A table of work function, surface energy and mean nearest-neighbour distance for films that contain nitrogen

The table below lists the work function, surface energy and mean nearest-neighbour distance of 19 films that contain nitrogen, all calculated with r2SCAN in VASP.

\begin{tabular}{lrrrrr}
\hline
crystal & crystal structure & film & work function (eV) & surface energy (J/m²) & mean nearest-neighbour distance (Å) \\
\hline
V2SiS2N2(11-20) & P-6m2 & 4.5 Å & 5.9 & 1.58 & 1.965 \\
Zr2N(001) & rutile & 4.9 Å & 3.4 & 2.30 & 2.126 \\
Ta2NbCN2(010) & Amm2 & 4.6 Å & 4.5 & 3.46 & 2.001 \\
Ca2ZnN2(100) & I4/mmm & 5.3 Å & 3.6 & 1.55 & 2.011 \\
Zr2NbCN2(010) & Imm2 & 4.5 Å & 2.6 & 1.59 & 2.178 \\
Zr2AsN(110) & P4/mmm & 7.6 Å & 3.4 & 0.03 & 2.352 \\
SrCaN(110) & P2/m & 12.6 Å & 2.2 & 0.61 & 2.421 \\
Nb2CN(100) & Imm2 & 4.5 Å & 4.0 & 2.92 & 2.095 \\
ZrTi4N5(001) & Immm & 15.2 Å & 2.9 & 2.87 & 2.076 \\
ZrNb2CN2(010) & Immm & 6.7 Å & 2.8 & 1.48 & 2.167 \\
HfMoN2(11-20) & P-6m2 & 4.4 Å & 3.9 & 2.51 & 2.098 \\
TaN(11-20) & WC type & 13.2 Å & 4.6 & 3.47 & 2.179 \\
Ta2MoCN2(010) & Amm2 & 4.5 Å & 4.3 & 3.57 & 1.977 \\
Ba2N(10-11) & R-3m & 13.4 Å & 2.0 & 0.29 & 2.646 \\
Ta2W2CN3(100) & Imm2 & 5.8 Å & 4.6 & 3.11 & 2.096 \\
HfTiN2(110) & P4/mmm & 4.4 Å & 2.6 & 1.58 & 2.122 \\
TiVCN(110) & P4/mmm & 10.4 Å & 3.7 & 1.47 & 2.029 \\
Nb6C5N(10-10) & P-31m & 9.2 Å & 4.1 & 3.44 & 2.145 \\
ZrN(001) & rock salt & 13.7 Å & 2.1 & 1.55 & 2.238 \\
\hline
\end{tabular}

The surface energy follows the work function fairly well here. In most pairs of crystals, the one with the larger work function also has the higher surface energy. One exception is worth pointing out: TiVCN(110) has a larger work function than Zr2NbCN2(010) (3.7 eV against 2.6 eV), but its surface energy is lower, 1.47 J/m² compared with 1.59 J/m².

If we separate out the 4 crystals that contain tantalum, their work function averages 4.5 eV, against 3.3 eV for the others. The work function ranges from 2.0 eV for Ba2N(10-11) up to 5.9 eV for V2SiS2N2(11-20).